Formation energy and Drude plasma energy of crystals that contain tantalum: calculated values

The formation energy and Drude plasma energy of 6 crystals that contain tantalum are given below. These values come from calculations with PBEsol in GPAW 26.7.0.

| crystal | structure | formation energy (eV/atom) | Drude plasma energy (eV) |
|---|---|---|---|
| Ta2W | P-3m1 | −0.0542 | 7.232 |
| TaMo3 | Cmmm | −0.0690 | 7.179 |
| TiTaC2 | R3m | −0.1248 | 4.389 |
| ZrTaGe2 | R-3m | −0.4006 | 4.209 |
| TaWSiC | P3m1 | −0.2043 | 4.077 |
| TaSiC2 | R3m | 0.1072 | 3.821 |

The highest formation energy in the table belongs to TaSiC2, at 0.1072 eV/atom. The lowest belongs to ZrTaGe2, at −0.4006 eV/atom. Sorting by the Drude plasma energy does not put the formation energy in any clear order. The two quantities appear unrelated here.